## Table of Poisson's ratio, Debye temperature and Young's modulus for crystals that contain magnesium

For 10 crystals that contain magnesium, the Poisson's ratio, Debye temperature and Young's modulus given here were calculated with PET-MAD-S 1.6, using UPET 0.3.1.

| crystal | structure | Poisson's ratio | elastic Debye temperature (K) | Young's modulus (GPa) |
|---|---|---|---|---|
| Mg4V2O9 | P-3c1 | 0.2931 | 693.87 | 199.29 |
| MgAl | P4/mmm | 0.2318 | 497.07 | 89.66 |
| MgZn2SeS2 | P3m1 | 0.3109 | 321.75 | 71.28 |
| Mg3Se2S | Imm2 | 0.3363 | 288.46 | 49.51 |
| Mg4Te2SeS | Cm | 0.3325 | 238.92 | 42.81 |
| MgCuHg | Imma | 0.3466 | 223.51 | 73.57 |
| MgHgS2 | R3m | 0.3692 | 209.11 | 43.85 |
| YMgAg | P-62m | 0.3655 | 197.25 | 40.49 |
| La2Mg3Cd5 | Amm2 | 0.3621 | 183.61 | 42.19 |
| MgCdTeSe | P3m1 | 0.3518 | 180.77 | 35.73 |

The Young's modulus and the Debye temperature tend to rise together: a higher Young's modulus usually comes with a higher Debye temperature. Not every pair follows the pattern. For MgCuHg and Mg3Se2S, the Young's moduli are 73.57 GPa and 49.51 GPa, so MgCuHg has the higher Young's modulus, yet the Debye temperatures are 223.51 K and 288.46 K, and the Debye temperature of MgCuHg is the lower one. The Debye temperature is highest for Mg4V2O9 and lowest for MgCdTeSe, with values of 693.87 K and 180.77 K.